For 12 crystals that contain copper, we calculated the Young's modulus, elastic constant C13 and maximum zone-centre phonon frequency without LO shift with SevenNet-0, using SevenNet. The results are collected in the following table.

```json
[
  {"crystal": "NiCuPt2", "structure": "P-6m2", "Young's modulus (GPa)": 152.02, "C13 (GPa)": 177.35, "max. phonon at Γ, no LO shift (cm⁻¹)": 234},
  {"crystal": "CuIr", "structure": "P-3m1", "Young's modulus (GPa)": 163.29, "C13 (GPa)": 145.43, "max. phonon at Γ, no LO shift (cm⁻¹)": 193},
  {"crystal": "NiCu2Pt", "structure": "P3m1", "Young's modulus (GPa)": 145.97, "C13 (GPa)": 116.15, "max. phonon at Γ, no LO shift (cm⁻¹)": 257},
  {"crystal": "Co5Cu3", "structure": "R-3m", "Young's modulus (GPa)": 137.53, "C13 (GPa)": 110.43, "max. phonon at Γ, no LO shift (cm⁻¹)": 264},
  {"crystal": "Al2CuPt", "structure": "P3m1", "Young's modulus (GPa)": 60.90, "C13 (GPa)": 99.19, "max. phonon at Γ, no LO shift (cm⁻¹)": 405},
  {"crystal": "MgCdCu2O4", "structure": "P3m1", "Young's modulus (GPa)": 35.22, "C13 (GPa)": 97.15, "max. phonon at Γ, no LO shift (cm⁻¹)": 464},
  {"crystal": "AlCoCu", "structure": "P3m1", "Young's modulus (GPa)": 144.17, "C13 (GPa)": 92.05, "max. phonon at Γ, no LO shift (cm⁻¹)": 375},
  {"crystal": "Cu5Pb2O6", "structure": "P-31m", "Young's modulus (GPa)": 30.56, "C13 (GPa)": 83.29, "max. phonon at Γ, no LO shift (cm⁻¹)": 513},
  {"crystal": "Co3Cu4Pt", "structure": "P3m1", "Young's modulus (GPa)": 128.36, "C13 (GPa)": 82.72, "max. phonon at Γ, no LO shift (cm⁻¹)": 247},
  {"crystal": "LaCuO2", "structure": "P6_3/mmc", "Young's modulus (GPa)": 65.89, "C13 (GPa)": 71.18, "max. phonon at Γ, no LO shift (cm⁻¹)": 737},
  {"crystal": "CaCuSi", "structure": "P-62m", "Young's modulus (GPa)": 77.59, "C13 (GPa)": 63.16, "max. phonon at Γ, no LO shift (cm⁻¹)": 311},
  {"crystal": "La2CuS4", "structure": "I4/mmm", "Young's modulus (GPa)": 71.76, "C13 (GPa)": 58.41, "max. phonon at Γ, no LO shift (cm⁻¹)": 413}
]
```

LaCuO2 has the highest maximum zone-centre phonon frequency without LO shift of all entries (737 cm⁻¹), while CuIr has the lowest (193 cm⁻¹). On the whole, a higher maximum zone-centre phonon frequency without LO shift tends to come with a lower Young's modulus. An exception: AlCoCu has a maximum zone-centre phonon frequency without LO shift of 375 cm⁻¹ and Co3Cu4Pt one of 247 cm⁻¹, so the maximum zone-centre phonon frequency without LO shift of AlCoCu is higher. Even so, the Young's modulus of AlCoCu (144.17 GPa) is higher than that of Co3Cu4Pt (128.36 GPa). Splitting the table helps here: the 3 crystals that contain oxygen have an average maximum zone-centre phonon frequency without LO shift of 571 cm⁻¹, the other crystals one of 300 cm⁻¹.